For 10 crystals that contain aluminium I have computed the effective electron mass and minimum direct gap with r2SCAN, using VASP 6.6.1. The results are collected in the table below.

\begin{tabular}{lrrr}
\hline
crystal & structure & electron mass (mₑ) & minimum direct gap (eV) \\
\hline
Sc2AlGa2N5 & R3m & 0.522 & 2.604 \\
AlInB2N4 & P3m1 & 0.515 & 1.259 \\
Lu2YAlO6 & R-3 & 0.484 & 4.629 \\
LaAl2BiO6 & Imm2 & 0.381 & 3.964 \\
AlBAsN & P3m1 & 0.257 & 0.808 \\
AlCl3 & ReO3 type & 0.253 & 2.272 \\
Al3Ga3SbAs5 & Cm & 0.119 & 0.920 \\
Al5GaSb6 & P3m1 & 0.100 & 1.003 \\
AlIn2Sb3 & Imm2 & 0.041 & 0.624 \\
AlIn2Sb3 & I-4m2 & 0.040 & 0.605 \\
\hline
\end{tabular}

Looking down the table, I see that the crystals with a larger minimum direct gap mostly show a larger effective electron mass too. A counterexample: Lu2YAlO6 (minimum direct gap 4.629 eV, effective electron mass 0.484 mₑ) and Sc2AlGa2N5 (minimum direct gap 2.604 eV, effective electron mass 0.522 mₑ). The minimum direct gap of Lu2YAlO6 is larger, yet its effective electron mass is smaller. I find another exception in LaAl2BiO6 and AlInB2N4. With a minimum direct gap of 3.964 eV, LaAl2BiO6 exceeds AlInB2N4 (1.259 eV), but the effective electron mass of LaAl2BiO6, 0.381 mₑ, is smaller than the 0.515 mₑ found for AlInB2N4. Some of these crystals exist only on paper, and calculations of this kind cannot settle whether all of them can be made.